Here we collect the minimum direct gaps of 16 crystals of space group Imm2. The values come from calculations with revTPSS, run in VASP. These calculations start from structures relaxed beforehand with r2SCAN. The formula alone gives the mean atomic mass. No calculation is needed for it.

```
crystal     minimum direct gap (eV)  mean atomic mass (u)
Mg2SiH2O5                     4.958                    16
AlGa2SbAs2                    0.595                    73
Al2GaAs2P                     1.741                    51
Ga5P4N                        0.358                    49
Cd2HgTe3                      0.352                   135
GaInBP3                       0.511                    48
Hg2SiH2O5                     1.248                    51
GaInBN3                       0.946                    40
Si7Ge3                        0.772                    41
NaNO2                         2.873                    17
Al4GaSb5                      1.255                    79
Cd2SiH2O5                     2.586                    33
AlGa4Sb5                      0.419                    91
In3AsP2                       0.364                    80
Mg2Zn3O5                      1.550                    32
Zn2SiH2O5                     3.631                    24
```

The minimum direct gap and the mean atomic mass tend to move in opposite directions. A larger minimum direct gap usually goes with a lower mean atomic mass. Al4GaSb5 and GaInBP3 go against this trend. Al4GaSb5 has the larger minimum direct gap of the two, 1.255 eV against 0.511 eV. Yet its mean atomic mass is higher: 79 u against 48 u. The series Zn2SiH2O5 3.631 eV, Cd2SiH2O5 2.586 eV, Hg2SiH2O5 1.248 eV changes one element down a group. Its minimum direct gap goes down at each step. A mean minimum direct gap of 3.106 eV holds for the 4 crystals that contain hydrogen. The other crystals have a mean minimum direct gap of 0.978 eV.